# Defect formation energy, outward shift of the neighbours and maximum shift of a host atom of point defects in crystals that contain tellurium

Each row gives one of 16 point defects in crystals that contain tellurium, with the defect formation energy, outward shift of the neighbours and maximum shift of a host atom calculated with PET-OMat-S in UPET.

| crystal | crystal structure | defect | defect formation energy (eV) | mean outward shift of neighbours (Å) | max. shift of a host atom (Å) |
|---|---|---|---|---|---|
| Cd5Te3Se2 | Cm | Cd-on-Te antisite (site 3 of 3), cell of 30 atoms | 2.71 | −0.06 | 1.04 |
| Zn4TeSe2S | I-42m | Se vacancy, cell of 31 atoms | 3.22 | −0.08 | 0.99 |
| Zn2Cd3TeSe4 | Imm2 | Se vacancy (next to 3 Cd and 1 Zn), cell of 29 atoms | 2.52 | −0.30 | 0.83 |
| GaTe | – | Te-on-Ga antisite (site 2 of 3), sheet, cell of 36 atoms | 1.11 | 0.32 | 0.81 |
| MgCdTe2 | R3m | Cd-on-Te antisite (next to 3 Cd and 1 Mg), −2% biaxial strain in the (0001) plane, cell of 28 atoms | 2.78 | −0.11 | 0.66 |
| Bi2Sb2Te5Se | – | Te-on-Bi antisite, sheet, cell of 20 atoms | 1.07 | 0.04 | 0.52 |
| ZnTe | I-4m2 | Te-on-Zn antisite, −1% biaxial strain in the (001) plane, cell of 32 atoms | 1.62 | 0.30 | 0.42 |
| AlCuTe2 | P-3m1 | Te-on-Cu antisite, cell of 36 atoms | 1.10 | 0.16 | 0.21 |
| MgZn4Te5 | R3m | Zn vacancy (site 3 of 4), cell of 29 atoms | 2.22 | −0.09 | 0.21 |
| Zn3TeSeS | P3m1 | Te-on-Se antisite, cell of 24 atoms | 0.59 | 0.12 | 0.20 |
| In2SnTe | I-42d | Sn-on-Te antisite, cell of 32 atoms | 1.39 | −0.13 | 0.18 |
| Zn3Te2Se | P3m1 | Se-on-Te antisite (site 1 of 2), cell of 24 atoms | −0.42 | −0.12 | 0.17 |
| Zn4TeSe3 | P-43m | Te-on-Se antisite, cell of 32 atoms | 0.52 | 0.13 | 0.13 |
| GeSb2Te4 | R-3m | Te-on-Ge antisite, cell of 28 atoms | 0.36 | 0.11 | 0.11 |
| Pb4TeSe3 | R-3m | Se-on-Te antisite, cell of 32 atoms | −0.27 | −0.08 | 0.08 |
| PdTe2 | Pa-3 | Pd vacancy, cell of 23 atoms | 0.10 | −0.03 | 0.08 |

Crystals with a higher defect formation energy tend to have a larger maximum shift of a host atom, though not in every case. The Zn vacancy in MgZn4Te5 has a higher defect formation energy than the Te-on-Ga antisite in GaTe (2.22 eV against 1.11 eV). Its maximum shift of a host atom, at 0.21 Å, is nevertheless smaller than the 0.81 Å of the Te-on-Ga antisite in GaTe. Averaged over the 3 crystals that contain cadmium, the maximum shift of a host atom is 0.84 Å, against 0.32 Å for the rest. The defect formation energy hardly separates the Te-on-Ga antisite in GaTe from the Te-on-Cu antisite in AlCuTe2 (1.11 eV against 1.10 eV), while the maximum shift of a host atom does (0.81 Å against 0.21 Å).

The defects are neutral, and their energies are for atoms exchanged with the pure elements.